## Results for films with (0001) faces that contain oxygen: surface energy and mean nearest-neighbour distance

This table gives calculated values of the surface energy and mean nearest-neighbour distance for 8 films with (0001) faces that contain oxygen. The calculations used MACE-MPA-0+D3(BJ) and were carried out in MACE 0.3.16.

```
crystal       crystal structure   film  surface energy (J/m²)  mean nearest-neighbour distance (Å)
SiO2(0001)               P3_221  5.4 Å                    2.4                               1.5823
Al2O3(0001)                R-3c  6.6 Å                    1.9                               1.7829
ScInO3(0001)                R-3  4.8 Å                    1.7                               2.0329
GaInO3(0001)                R-3  9.4 Å                    1.5                               1.9955
Ga2O3(0001)                R-3c  4.5 Å                    1.5                               1.8376
AlGaO3(0001)                R-3  4.5 Å                    1.5                               1.8172
In2O3(0001)                R-3c  7.4 Å                    1.4                               2.0859
La2O3(0001)               P-3m1  6.0 Å                    0.9                               2.4190
```

Of all the entries, SiO2(0001) shows the highest surface energy (2.4 J/m²), while La2O3(0001) shows the lowest surface energy (0.9 J/m²). The surface energy and the mean nearest-neighbour distance vary largely in opposite directions: a higher surface energy usually coincides with a smaller mean nearest-neighbour distance. A counterexample is provided by ScInO3(0001) and Ga2O3(0001). With a surface energy of 1.7 J/m², ScInO3(0001) exceeds the 1.5 J/m² of Ga2O3(0001) in this respect, yet its mean nearest-neighbour distance is larger: 2.0329 Å, as opposed to 1.8376 Å for Ga2O3(0001).